**Table of maximum gap near the Fermi level and change in volume per atom for point defects in crystals that contain cadmium**

Each row of the table is one of 11 point defects in crystals that contain cadmium. The columns give the maximum gap near the Fermi level and change in volume per atom. All entries were obtained with r2SCAN in the unnamed plane-wave code.

| crystal | crystal structure | defect | max. gap near the Fermi level (eV) | change in volume (%) |
|---|---|---|---|---|
| CdAg2SnSeS3 | Cm | 16.7% Cl | 0.4 | 2.858 |
| CdAs2 | I4_122 | Sc-doped, cell of 24 atoms | 0.6 | 0.020 |
| Cd2TeS | P3m1 | 25% Sb, +3% biaxial strain in the (0001) plane | 0.7 | 1.778 |
| Mg3Zn2CdO6 | P31m | Cu-doped, cell of 36 atoms | 0.7 | -0.102 |
| ZnCdTeSe | Cm | 16.7% Al | 0.7 | 1.742 |
| CdP2 | Pna2_1 | Te-doped, cell of 24 atoms | 1.0 | 3.459 |
| ZnCdHgS3 | Cm | Cl-doped, cell of 36 atoms | 1.1 | 1.789 |
| ZnCdSeS | Pmm2 | As-doped, cell of 32 atoms | 1.3 | 0.702 |
| CdZnS2 | R3m | Ga-doped, cell of 32 atoms | 1.4 | 1.347 |
| Ga4CdO7 | C2/c | Ni-doped, cell of 24 atoms | 1.4 | -0.018 |
| CdHClO | P6_3mc | F-doped, cell of 32 atoms | 2.8 | 3.192 |

The maximum gaps near the Fermi level and the changes in volume per atom of these crystals appear unrelated. The largest change in volume per atom in the table belongs to Te-doped CdP2, with 3.459 %. The smallest belongs to Cu-doped Mg3Zn2CdO6, with -0.102 %.